Calculated volume per atom and density for crystals of three elements

The table lists the volume per atom and density of 11 crystals of three elements, calculated with PET-MAD-S 1.6+D3(BJ) in UPET. The mean atomic mass does not come from the calculations. It follows directly from the formula.

| crystal | volume per atom (Å³) | mean atomic mass (u) | density (g/cm³) |
|---|---|---|---|
| BeIBr (Ima2) | 30.74 | 71.94 | 3.886 |
| Cd2TeS (R3m) | 29.43 | 96.12 | 5.423 |
| Ga4Te3Se (P3m1) | 28.76 | 92.58 | 5.346 |
| TaCuS3 (Pnma) | 19.38 | 68.14 | 5.837 |
| SiGeO4 (P321) | 16.32 | 27.45 | 2.794 |
| TaNbP2 (Cm) | 15.56 | 83.95 | 8.961 |
| ZnSnO2 (P4/nmm) | 14.47 | 54.02 | 6.201 |
| PbZrO3 (I4/mcm) | 14.00 | 69.28 | 8.219 |
| ZnCdO2 (Pmc2_1) | 13.69 | 52.45 | 6.363 |
| CaTiO3 (cubic perovskite) | 11.31 | 27.19 | 3.992 |
| Si3SnO8 (Cmmm) | 8.74 | 27.58 | 5.239 |

- A larger volume per atom usually goes with a higher mean atomic mass in this set.
- Compare SiGeO4 and PbZrO3. The volume per atom of SiGeO4 is larger, 16.32 Å³ against 14.00 Å³, yet its mean atomic mass of 27.45 u is lower than the 69.28 u of PbZrO3.
- Averaged over the 6 crystals that contain oxygen, the volume per atom is 13.09 Å³. The other crystals average 24.77 Å³.
- The volume per atom ranges from 8.74 Å³ for Si3SnO8 up to 30.74 Å³ for BeIBr.